**Calculated electron affinity and minimum direct gap of films that contain yttrium**

Calculations with RPBE in SIESTA have now been completed for 6 films that contain yttrium, and the table presents the resulting electron affinity and minimum direct gap. Before the present calculations, PBEsol had been used to relax the crystal structures.

```
crystal          crystal structure   film  electron affinity (eV)  minimum direct gap (eV)
LaLuY2O6(11-20)               P3m1  5.5 Å                     0.6                      3.2
Y2AlInN4(11-20)               P3m1  3.6 Å                     1.6                      1.8
YSc2N3(110)                 I4/mmm  4.6 Å                     2.1                      0.4
YScN2(010)                    C2/m  5.0 Å                     2.2                      0.3
YSc2InN4(100)               I4/mmm  7.0 Å                     2.3                      1.1
YNbO4(001)                    P2/c  5.3 Å                     2.7                      4.1
```

The largest electron affinity in the table belongs to YNbO4(001) (2.7 eV), the smallest to LaLuY2O6(11-20) (0.6 eV). Within this set of crystals, the electron affinity gives no reliable indication of the minimum direct gap.